Results for aluminium vacancies: outward shift of the neighbours and maximum shift of a host atom

The table lists the outward shift of the neighbours and maximum shift of a host atom of 14 aluminium vacancies, calculated with PET-OMat-S in UPET.

```
crystal	crystal structure	defect	mean outward shift of neighbours (Å)	max. shift of a host atom (Å)
InAlSb2	P3m1	Al vacancy, cell of 35 atoms	-0.257	0.505
GaAlAs2	R3m	Al vacancy (site 1 of 2), cell of 31 atoms	-0.104	0.304
YAlPd	P-62m	Al vacancy, cell of 26 atoms	0.017	0.246
Ga3AlN4	P3m1	Al vacancy, cell of 31 atoms	0.223	0.237
GaAlN2	P3m1	Al vacancy (site 2 of 3), cell of 47 atoms	0.232	0.235
Al2O3	C2/m	Al vacancy (4-fold site), cell of 29 atoms	0.120	0.175
Al7Cu	C2/m	Al vacancy (site 2 of 4), cell of 31 atoms	-0.043	0.136
AlCu	P-1	Al vacancy (next to 6 Al and 6 Cu), cell of 29 atoms	-0.051	0.134
Ti3Al8Mo	Imm2	Al vacancy (site 1 of 8), cell of 23 atoms	-0.047	0.085
Ti2NbAl9	C2/m	Al vacancy (site 5 of 5), cell of 35 atoms	-0.035	0.083
Nb12Al3In	Pmmm	Al vacancy (site 2 of 2), cell of 31 atoms	-0.010	0.072
AlRuW	P3m1	Al vacancy, cell of 26 atoms	-0.003	0.036
AlF3	ReO3 type	Al vacancy, cell of 31 atoms	0.035	0.035
Al3Cu	P-3m1	Al vacancy (next to 12 Al), cell of 35 atoms	-0.033	0.033
```

The largest maximum shift of a host atom in the table belongs to the Al vacancy in InAlSb2 (0.505 Å), the smallest to the Al vacancy in Al3Cu (0.033 Å). In this table, maximum shift of a host atom and outward shift of the neighbours show no clear relation. For the 3 crystals that contain gallium, the mean maximum shift of a host atom comes to 0.259 Å. The remaining crystals average 0.140 Å.